# Calculated density, lattice parameter a and transverse speed of sound for crystals of space group R-3

The table holds the density, lattice parameter a and transverse speed of sound of 9 crystals of space group R-3. All values are my own calculations with rigid-ion Morse, run in LAMMPS 22 Jul 2025.

```
crystal	density (g/cm³)	a (Å)	transverse speed of sound (km/s)
Ba2Zr2Ti3O12	5.23	5.391	3.264
ZrSn3O8	7.09	7.293	4.342
Zr3SnO8	6.25	7.286	4.766
MgSnO3	5.54	5.282	3.525
Zn2SiSnO6	6.02	5.054	2.727
MnSiO3	4.42	4.886	3.579
GeSn3O8	7.31	7.000	4.179
ZrNiO3	5.59	5.352	3.403
Sc2O3	3.70	5.412	4.899
```

- The highest transverse speed of sound here belongs to Sc2O3, at 4.899 km/s. At the other end is Zn2SiSnO6, with 2.727 km/s.
- Where the transverse speed of sound is higher, the lattice parameter a tends to be larger too, with some exceptions.
- Compare MnSiO3 with Ba2Zr2Ti3O12: the first has the higher transverse speed of sound (3.579 km/s against 3.264 km/s) and still the smaller lattice parameter a (4.886 Å against 5.391 Å).